I ran rev-vdW-DF2 calculations in CP2K for 10 crystals that contain bismuth, and the table gives their formation energy and volume per atom. The mean atomic mass column is derived from the formulas, not from the calculations.

```
crystal,formation energy (eV/atom),mean atomic mass (u),volume per atom (Å³)
AuBiS2 (P3m1),-0.03,118,27.03
GeBi4Te7 (P-3m1),-0.24,150,34.50
AuBiTe2 (P3m1),0.10,165,37.43
GeBi3SbS7 (P3m1),-0.43,87,25.06
Bi8Te9 (R-3m),-0.20,166,36.19
BiSeI (Pnma),-0.57,138,34.17
GaBiTeSe2 (R3m),-0.30,113,28.07
La2BiN (P4/nmm),-1.31,125,28.08
TaGaCd2Bi4 (Pmm2),0.45,164,36.55
Lu2BiN (P4/nmm),-1.34,143,21.77
```

The largest volume per atom in the table belongs to AuBiTe2 (37.43 Å³), the smallest to Lu2BiN (21.77 Å³). Crystals with a larger volume per atom mostly have a higher mean atomic mass as well.

GaBiTeSe2 does not follow this: its volume per atom is larger than that of Lu2BiN (28.07 Å³ against 21.77 Å³), yet its mean atomic mass is lower (113 u against 143 u). Averaged over the 4 crystals that contain tellurium, the volume per atom is 34.05 Å³. For the rest it is 28.78 Å³.